Listed below are 6 crystals that contain tantalum with their mean nearest-neighbour distance, formation energy and density of states near the Fermi level, all calculated with PBE+SOC in the unnamed plane-wave code.

| crystal | mean nearest-neighbour distance (Å) | formation energy (eV/atom) | DOS within 0.2 eV of the Fermi level (states/eV per atom) |
|---|---|---|---|
| TaMo (Cmmm) | 2.759 | −0.1006 | 0.724 |
| TaSiC2 (P6_3mc) | 1.969 | 0.0629 | 0.343 |
| TaNb (Cmmm) | 2.868 | −0.0003 | 1.454 |
| TaRe (Cmmm) | 2.749 | −0.1935 | 0.497 |
| TaW (Cmmm) | 2.793 | −0.0556 | 0.783 |
| TaGe (I-4m2) | 2.605 | 0.2892 | 0.611 |

Among all entries, TaNb shows the largest mean nearest-neighbour distance (2.868 Å) and TaSiC2 the smallest (1.969 Å). As a rule, though not always, the entries with a higher density of states near the Fermi level also show a larger mean nearest-neighbour distance. TaGe and TaRe run against this tendency: TaGe has the higher density of states near the Fermi level of the two (0.611 states/eV per atom against 0.497 states/eV per atom), yet its mean nearest-neighbour distance is smaller (2.605 Å against 2.749 Å).